The values in the table were obtained from r2SCAN calculations in VASP and cover the density and Fermi velocity of 9 crystals of space group Fmmm.

```
crystal  density (g/cm³)  mean Fermi velocity (×10⁵ m/s)
Nb2Ag              9.234                           4.663
Ta2F              13.181                           5.298
TiW2              14.512                           4.761
Ta2Ag             14.687                           4.661
NbW2              15.515                           8.105
AgW2              16.108                           5.355
AgRe2             16.834                           6.921
TaW2              18.368                           7.793
ReW2              19.685                           6.923
```

On the whole, the Fermi velocity was higher where the density was higher, although the tendency was not strict. The tendency did not hold for Ta2Ag and Ta2F. Although the density of Ta2Ag was higher (14.687 g/cm³, compared with 13.181 g/cm³), its Fermi velocity came out lower (4.661 ×10⁵ m/s, compared with 5.298 ×10⁵ m/s). Another exception was found for AgRe2 and NbW2. Although the density of AgRe2 was higher (16.834 g/cm³, compared with 15.515 g/cm³ for NbW2), its Fermi velocity of 6.921 ×10⁵ m/s was lower than the 8.105 ×10⁵ m/s of NbW2.